**Table: change in volume per atom and distance to the site's neighbours for point defects in crystals that contain oxygen**

Below are 16 point defects in crystals that contain oxygen with their change in volume per atom and distance to the site's neighbours, each calculated in UPET using PET-OMat-S.

```
crystal    crystal structure                                                               defect  change in volume (%)  mean distance to neighbours (Å)
NbMnO4                  Cmmm                                           Hf-doped, cell of 24 atoms                  1.25                             2.07
Zn3CdO4                   Pm  Ag-doped, −1.5% biaxial strain in the (001) plane, cell of 32 atoms                  0.67                             2.23
GaIn3O6                   R3                                                             16.7% Ce                  4.01                             2.35
CdSO4                 Pmn2_1                                           Li-doped, cell of 24 atoms                 -1.35                             2.26
SnSiO4                  Cmmm                       6.25% N, +3% biaxial strain in the (010) plane                  0.37                             2.08
LaAuO2              P6_3/mmc                                                               25% Cd                 -2.83                             2.40
ZrHfO4                 P-4m2                                                                25% F                 18.22                             2.18
Nb2O5                   C2/c                                            P-doped, cell of 28 atoms                  3.69                             1.68
SrTiO3                I4/mcm                                           Ba-doped, cell of 40 atoms                  1.07                             2.83
MgZn3O4                 Amm2                                           Cu-doped, cell of 32 atoms                 -0.18                             2.01
HfZn2SnO6                 R3                                                               25% Ag                  2.35                             2.21
Sr2FeRuO6              Fm-3m                                           Co-doped, cell of 40 atoms                 -0.06                             2.03
NaNO3                   R-3c                                                             4.17% Cl                  5.74                             2.40
CaSO4                   Cmcm                                           In-doped, cell of 48 atoms                  0.48                             2.52
YCuSO                   Pmm2   N-doped, +1.6% biaxial strain in the (001) plane, cell of 32 atoms                  0.24                             2.07
ZnBeO2                  P3m1                                            B-doped, cell of 36 atoms                 -0.88                             1.55
```

Of all entries, LaAuO2 with 25% Cd shows the smallest change in volume per atom, -2.83 %, and ZrHfO4 with 25% F the largest change in volume per atom, 18.22 %. Sorted by distance to the site's neighbours, the crystals show no clear pattern in change in volume per atom. The distance to the site's neighbours hardly separates ZrHfO4 with 25% F (2.18 Å) from HfZn2SnO6 with 25% Ag (2.21 Å), yet the change in volume per atom does: 18.22 % for the first, 2.35 % for the second.